Distance to the site's neighbours, substitution energy and change in volume per atom calculated for indium-doped crystals

All values of distance to the site's neighbours, substitution energy and change in volume per atom in this table come from PBE calculations performed with VASP on 10 indium-doped crystals.

```
crystal	crystal structure	defect	mean distance to neighbours (Å)	substitution energy (eV)	change in volume (%)
ZrTiSn2O6	R3m	In-doped, cell of 40 atoms	2.10	6.477	0.43
Si3N4	I-43d	In-doped, cell of 28 atoms	2.08	4.721	4.80
Nb2MoCN2	P-6m2	In-doped, cell of 24 atoms	2.31	3.817	2.26
SiC	Imm2	In-doped, cell of 30 atoms	2.24	2.236	2.39
HfSn3O8	P2/m	In-doped, cell of 24 atoms	2.17	2.153	1.55
Ge3N4	Fd-3m	In-doped, cell of 28 atoms	2.09	1.957	3.56
SnSe2O6	Pa-3	In-doped, cell of 36 atoms	2.17	1.873	1.74
Si7Sn	P-43m	In-doped, cell of 32 atoms	2.54	0.727	-0.05
SnPb5Se6	P2/m	In-doped, cell of 24 atoms	3.03	0.545	-1.24
Cu2SnBi	P-6m2	In-doped, cell of 32 atoms	2.81	0.102	-0.11
```

Of all entries, In-doped Si3N4 has the smallest distance to the site's neighbours at 2.08 Å, whereas In-doped SnPb5Se6 reaches 3.03 Å, the largest distance to the site's neighbours listed. In most cases, a larger change in volume per atom goes together with a smaller distance to the site's neighbours.

An exception is In-doped Nb2MoCN2: its change in volume per atom (2.26 %) is larger than that of In-doped ZrTiSn2O6 (0.43 %), yet its distance to the site's neighbours, 2.31 Å, is larger than that of In-doped ZrTiSn2O6 (2.10 Å). A mean distance to the site's neighbours of 2.15 Å is found for the 3 entries that contain oxygen, while the remaining entries give 2.44 Å. For each defect, the energy refers to a neutral defect and to atoms exchanged with the pure elements.